Values of volume per atom and elastic constant C12 for 9 crystals of three elements are given below. They were computed with VASP using PBEsol.

```
crystal                volume per atom (Å³)  C12 (GPa)
NaLi2Sb (Heusler)                    19.430      19.92
BaSrGe (half-Heusler)                38.916      12.26
NaAg3I4 (P-43m)                      35.715      23.85
SrHBr (P4/nmm)                       20.878      23.55
La2I3Br3 (P-6)                       33.704      13.79
InNi3N (Pm-3m)                       11.151     149.45
Sc4CN3 (Pm-3m)                       11.489     103.53
MgNiP (half-Heusler)                 14.228      86.36
AlCo3C (Pm-3m)                        9.964     133.13
```

Elastic constant C12 ranges from 12.26 GPa for BaSrGe to 149.45 GPa for InNi3N. A larger volume per atom mostly goes with a lower elastic constant C12. One exception: volume per atom is 35.715 Å³ for NaAg3I4 and 19.430 Å³ for NaLi2Sb, while elastic constant C12 is 23.85 GPa for NaAg3I4 and 19.92 GPa for NaLi2Sb, so the elastic constant C12 of NaAg3I4 is higher despite its larger volume per atom.